**Results for crystals of space group Fm-3m: refractive index and band gap**

For 10 crystals of space group Fm-3m, the refractive index and band gap were calculated with PBE using VASP. The results are collected in the following table.

| crystal | long-wavelength refractive index | band gap (eV) |
|---|---|---|
| Sr2ZrTiO6 | 2.3 | 2.394 |
| Rb2KScH6 | 1.7 | 2.950 |
| SrTi2SnO6 | 2.8 | 1.517 |
| Sr2AlSbO6 | 2.0 | 1.851 |
| Rb2TeCl6 | 1.8 | 2.655 |
| Rb2SnCl6 | 1.7 | 2.537 |
| Cs2NaInCl6 | 1.7 | 2.966 |
| Na2LiAlF6 | 1.4 | 6.572 |
| Rb2SnBr6 | 1.8 | 1.309 |
| K2TiCl6 | 1.8 | 2.108 |

The refractive index and the band gap show a broad tendency to run in opposite directions. Crystals with a higher refractive index mostly have a smaller band gap. The trend does not hold for all pairs. The refractive index of Sr2ZrTiO6 is higher than that of Rb2SnBr6 (2.3 against 1.8), but its band gap is larger (2.394 eV against 1.309 eV). For the rest of the table the mean band gap is 3.071 eV, whereas for the 3 crystals that contain tin it is 1.788 eV. With PBE, calculated band gaps tend to be smaller than the measured values.